Table of mean nearest-neighbour distance, formation energy and density of states near the Fermi level, crystals of three elements

Below are the mean nearest-neighbour distance, formation energy and density of states near the Fermi level of 10 crystals of three elements, each obtained from an optB88-vdW calculation in VASP 6.6.1.

```
crystal            mean nearest-neighbour distance (Å)  formation energy (eV/atom)  DOS within 0.2 eV of the Fermi level (states/eV per atom)
Si4GeC (P3m1)                                    2.197                        0.36                                                        0.1
Si5Ge2C3 (P3m1)                                  2.113                        0.14                                                        0.2
ZrNb3N4 (P-6m2)                                  2.219                       −1.48                                                        0.2
ZrHf3N4 (P4/mmm)                                 2.261                       −1.97                                                        0.3
TiVSi4 (F222)                                    2.506                       −0.38                                                        0.3
ZnCdSi (P-6m2)                                   2.618                        0.28                                                        0.4
TiNbN2 (I4_1/amd)                                2.137                       −1.51                                                        0.5
NbSbCl (P3m1)                                    2.687                       −0.60                                                        0.6
Ti2SiGe (Pmmm)                                   2.626                       −0.44                                                        0.6
CuAuPd2 (P3m1)                                   2.694                       −0.03                                                        0.8
```

Where the mean nearest-neighbour distance is larger, the density of states near the Fermi level is usually higher too. Compare ZrHf3N4 and TiNbN2: mean nearest-neighbour distance 2.261 Å against 2.137 Å, density of states near the Fermi level 0.3 states/eV per atom against 0.5 states/eV per atom. Despite the larger mean nearest-neighbour distance, ZrHf3N4 has the lower density of states near the Fermi level. Range of the density of states near the Fermi level: from 0.1 states/eV per atom for Si4GeC to 0.8 states/eV per atom for CuAuPd2.